Using VASP, we computed the density and volume per atom of 7 crystals that contain aluminium at the PBE level. The results are listed in the table. The mean atomic mass is determined by the composition and is therefore not an outcome of the calculations.

```
crystal    structure  density (g/cm³)  mean atomic mass (u)  volume per atom (Å³)
AlIn3As4        Amm2            4.977                  83.9                 27.99
AlIn2As3        Imm2            4.869                  80.2                 27.36
AlCd            R-3m            5.749                  69.7                 20.13
Al3In       P6_3/mmc            4.159                  48.9                 19.54
Ti6AlInN2     P4/mmm            5.251                  45.7                 14.45
MgAl2PbO6     P4/mmm            5.951                  38.1                 10.64
GaAl3N4         R-3m            4.900                  25.8                  8.76
```

The volume per atom ranges from 8.76 Å³ for GaAl3N4 to 27.99 Å³ for AlIn3As4. Every crystal occupies the same position in the ranking by volume per atom as in the ranking by mean atomic mass. The 4 crystals that contain indium have a mean volume per atom of 22.34 Å³, compared with 13.18 Å³ for the remaining crystals.